The table below covers 11 crystals that contain cadmium. Its columns give the band gap and mean nearest-neighbour distance. None of these values was measured. They come from PBEsol calculations in VASP.

```
crystal	structure	band gap (eV)	mean nearest-neighbour distance (Å)
Rb2CdSe2O6	R-3m	3.787	2.00
MgCdMo2O8	P2	2.407	1.87
CdTiO3	Pna2_1	2.381	1.97
Mg3CdSiSnO8	R3m	1.850	1.89
Zn3CdTe2SeS	Cm	0.693	2.47
MgZnCd4O6	C2	0.155	2.05
CdPbSeS	P4/mmm	0.000	2.87
Cd3SnS4	Cmmm	0.000	2.71
Mg4CdCoO6	P-3m1	0.000	2.12
Li2TlCd	F-43m	0.000	2.92
CdCoTe2	R3m	0.000	2.55
```

In most cases a larger band gap goes with a smaller mean nearest-neighbour distance. Rb2CdSe2O6 and Mg3CdSiSnO8 break the pattern. Rb2CdSe2O6 has the larger band gap, at 3.787 eV against 1.850 eV. Its mean nearest-neighbour distance, 2.00 Å, is larger than the 1.89 Å of Mg3CdSiSnO8. The mean nearest-neighbour distance spans a range from 1.87 Å for MgCdMo2O8 to 2.92 Å for Li2TlCd.